# Band gaps of crystals that contain rubidium

The table lists band gaps for 11 crystals that contain rubidium, calculated with PBE in FLEUR. Structures were relaxed beforehand with LDA. The mean atomic mass column comes from the formula alone.

| crystal | structure | mean atomic mass (u) | band gap (eV) |
|---|---|---|---|
| Rb2PdTe2 | Immm | 106.51 | 0.6 |
| Rb2Te | P6_3/mmc | 99.51 | 1.7 |
| Rb2ICl | R-3m | 83.32 | 4.0 |
| RbGaCuAs2 | P-4m2 | 73.72 | 0.0 |
| Cs2RbBiF6 | Fm-3m | 67.43 | 4.7 |
| Rb2LiBiCl6 | P4/mmm | 59.96 | 1.5 |
| RbKSn2O3 | R-3m | 58.57 | 0.9 |
| RbInCuN2 | P-4m2 | 58.37 | 0.0 |
| RbF | rock salt | 52.23 | 6.1 |
| RbKCl2 | P4/mmm | 48.87 | 5.4 |
| RbScCuN2 | P-4m2 | 44.40 | 0.0 |

Here the band gap says little about the mean atomic mass. Band gaps calculated with PBE are usually smaller than measured ones. The calculations leave open whether every crystal here can be made. Some exist only on paper.